This table holds calculated values of bulk modulus and Young's modulus for 13 crystals that contain germanium. The calculations used PBE+D3(BJ) and were run in the unnamed code.

\begin{tabular}{lrrr}
\hline
crystal & structure & bulk modulus (GPa) & Young's modulus (GPa) \\
\hline
Ge3SeS5 & P3m1 & 39.8 & 58.27 \\
Ge2SeS3 & P3m1 & 39.6 & 56.79 \\
SiGeP2 & Cm & 39.5 & 77.75 \\
Ge2Se3S & P3m1 & 38.8 & 51.87 \\
Ge2SnSe3S3 & P31m & 38.0 & 55.90 \\
GeSnSe4 & P-3m1 & 36.5 & 46.79 \\
GeSn2Se6 & P-31m & 35.2 & 49.73 \\
SiGeS4 & P-4m2 & 33.3 & 48.83 \\
Ge3SnS8 & I-42m & 30.6 & 41.84 \\
GeSnS4 & I4\_1/a & 29.4 & 39.30 \\
GeSn3S8 & I-42m & 28.7 & 37.60 \\
LaYGeI2 & P2/m & 25.8 & 38.01 \\
La2GeI2 & C2/m & 24.2 & 35.00 \\
\hline
\end{tabular}

The bulk modulus spans from 24.2 GPa for La2GeI2 to 39.8 GPa for Ge3SeS5. The bulk modulus and the Young's modulus tend to move together. Where the bulk modulus is higher, the Young's modulus is mostly higher too. An exception appears between Ge3SeS5 (bulk modulus 39.8 GPa, Young's modulus 58.27 GPa) and SiGeP2 (bulk modulus 39.5 GPa, Young's modulus 77.75 GPa). The bulk modulus is higher for Ge3SeS5, but its Young's modulus is lower. For Ge2SeS3 the bulk modulus is 39.6 GPa and the Young's modulus 56.79 GPa. For SiGeP2 the values are 39.5 GPa and 77.75 GPa, close in the first and clearly different in the second.